The following table gathers calculated minimum direct gap and mean nearest-neighbour distance for 8 sheets that contain tin. The calculations were performed in VASP at the rev-vdW-DF2 level.

\begin{tabular}{lrrr}
\hline
crystal & form & minimum direct gap (eV) & mean nearest-neighbour distance (Å) \\
\hline
GeSnBi4Te8 & 2 layers & 0.6 & 3.06 \\
GeSnS2 & 4 layers & 0.7 & 2.51 \\
BaSnPCl & single layer & 1.2 & 2.90 \\
GeSnPCl & 2 layers & 1.3 & 2.52 \\
HfSn2S6 & single layer & 1.5 & 2.57 \\
SnPbO2 & 3 layers & 1.6 & 2.28 \\
MgSnO2 & 3 layers & 1.9 & 2.06 \\
MgSnP2S6 & 2 layers & 2.3 & 2.19 \\
\hline
\end{tabular}

At 2.3 eV, the minimum direct gap of MgSnP2S6 is the largest in the table, whereas that of GeSnBi4Te8, at 0.6 eV, is the smallest. Taken as a whole, the table shows the mean nearest-neighbour distance decreasing as the minimum direct gap increases, albeit not in every case. Compare HfSn2S6 with GeSnS2. With 1.5 eV against 0.7 eV, HfSn2S6 has a larger minimum direct gap, yet its mean nearest-neighbour distance of 2.57 Å is larger than the 2.51 Å of GeSnS2. If one separates the 3 crystals that contain germanium from the others, the mean minimum direct gap is 0.9 eV in the first group and 1.7 eV in the second.